The following table lists 11 crystals of four elements together with their density, Debye temperature, longitudinal speed of sound and formation energy, values that were obtained from SevenNet-l3i5 calculations carried out in SevenNet.

| crystal | density (g/cm³) | elastic Debye temperature (K) | longitudinal speed of sound (km/s) | formation energy (eV/atom) |
|---|---|---|---|---|
| Sc2AsPO8 (I-4m2) | 3.918 | 617.11 | 7.81 | -2.557 |
| Al2Ga3InN6 (P31m) | 5.356 | 592.21 | 7.31 | -0.720 |
| Zr6HfTiN8 (P2/m) | 7.724 | 579.11 | 7.25 | -1.718 |
| Zr2TiSiO8 (I-4m2) | 4.456 | 559.87 | 7.96 | -3.101 |
| Al3GaCu4O8 (C2/m) | 5.274 | 546.36 | 6.98 | -1.890 |
| NaLi2Rh3O6 (C2/m) | 5.874 | 408.06 | 5.63 | -1.169 |
| HfTi2NbO8 (Cm) | 5.117 | 404.99 | 6.56 | -3.008 |
| MgZn6CdO8 (Cm) | 5.280 | 371.06 | 5.65 | -1.521 |
| MgZnCd2O4 (Amm2) | 5.400 | 316.70 | 5.18 | -1.492 |
| CsSrFe4As4 (C2/m) | 6.179 | 246.74 | 3.96 | -0.390 |
| Zn4Te2SeS (P4/mmm) | 6.103 | 242.11 | 3.85 | -0.268 |

Of all the crystals listed, Zr2TiSiO8 shows the highest longitudinal speed of sound (7.96 km/s), while the lowest longitudinal speed of sound belongs to Zn4Te2SeS (3.85 km/s). In most cases, a crystal whose longitudinal speed of sound is higher than that of another also has the higher Debye temperature of the two, though some pairs depart from this pattern. Zr2TiSiO8 runs against this tendency: its longitudinal speed of sound of 7.96 km/s is higher than that of Al2Ga3InN6 (7.31 km/s), yet its Debye temperature, 559.87 K, is lower than the 592.21 K found for Al2Ga3InN6. Averaging the longitudinal speed of sound separately gives 4.89 km/s for the 3 crystals that contain zinc and 6.68 km/s for the rest of the table.